## Surface energy and work function in a set of films with (100) faces that contain silicon

Using r2SCAN in VASP, the surface energy and work function were calculated for 13 films with (100) faces that contain silicon, and these values make up the table below.

| crystal | crystal structure | film | surface energy (J/m²) | work function (eV) |
|---|---|---|---|---|
| NiRuSi2(100) | P2_1 | 9.2 Å | 2.0 | 4.37 |
| NiRuSiGe(100) | P2_1 | 4.7 Å | 1.6 | 4.40 |
| HfTiMo2Si4(100) | C2/m | 12.5 Å | 2.2 | 3.92 |
| TiCoSiGe(100) | Pmn2_1 | 5.7 Å | 1.5 | 4.51 |
| TaW2Si6(100) | C2/m | 4.0 Å | 2.1 | 4.68 |
| ThPd2Si2(100) | I4/mmm | 6.3 Å | 1.8 | 4.12 |
| Cd3Os4Si3(100) | C2/m | 21.0 Å | 1.3 | 3.83 |
| NbWSi2Ge2(100) | C2/m | 16.3 Å | 1.7 | 4.31 |
| SiC(100) | C2/m | 5.0 Å | 1.9 | 4.52 |
| Co3Ni2Si10(100) | C2/m | 10.9 Å | 2.1 | 5.02 |
| YRu2Si2(100) | I4/mmm | 4.1 Å | 2.4 | 4.35 |
| ThCu2Si2(100) | P4/nmm | 4.1 Å | 1.5 | 4.10 |
| HfVSi(100) | P4/nmm | 9.1 Å | 2.8 | 4.15 |

Of all the crystals in the table, HfVSi(100) has the highest surface energy at 2.8 J/m², while Cd3Os4Si3(100) has the lowest surface energy at 1.3 J/m². Comparing the work function with the surface energy, no clear relation between the two can be seen for these crystals. NbWSi2Ge2(100) and YRu2Si2(100) have nearly the same work function (4.31 eV and 4.35 eV), but their surface energy differs clearly, being 1.7 J/m² for NbWSi2Ge2(100) and 2.4 J/m² for YRu2Si2(100). The mean surface energy of the other crystals is 2.0 J/m², while the 3 that contain germanium reach a mean of 1.6 J/m².